For 7 crystals that contain magnesium, the minimum direct gaps were computed at the G0W0@PBE level with VASP 6.6.1. The table gives the results. Before these calculations, all structures were relaxed with a different method, PBE+D3(BJ). The mean atomic mass column is computed from the chemical formula alone.

\begin{tabular}{lrrr}
\hline
crystal & structure & minimum direct gap (eV) & mean atomic mass (u) \\
\hline
MgSnO2 & I4mm & 3.2 & 43.8 \\
MgI2 & R-3m & 5.3 & 92.7 \\
MgI2 & CdI2 type & 5.5 & 92.7 \\
MgBr2 & CdI2 type & 6.6 & 61.4 \\
MgH2O2 & P-3m1 & 7.5 & 11.7 \\
MgCl2 & CdI2 type & 8.2 & 31.7 \\
MgF2 & CdI2 type & 11.0 & 20.8 \\
\hline
\end{tabular}

The minimum direct gap spans from 3.2 eV for MgSnO2 to 11.0 eV for MgF2. The minimum direct gap and the mean atomic mass tend to move in opposite directions. Where the minimum direct gap is larger, the mean atomic mass is mostly lower. An exception appears between MgI2 (CdI2 type) (minimum direct gap 5.5 eV, mean atomic mass 92.7 u) and MgSnO2 (minimum direct gap 3.2 eV, mean atomic mass 43.8 u). The minimum direct gap is larger for MgI2 (CdI2 type), but its mean atomic mass is higher.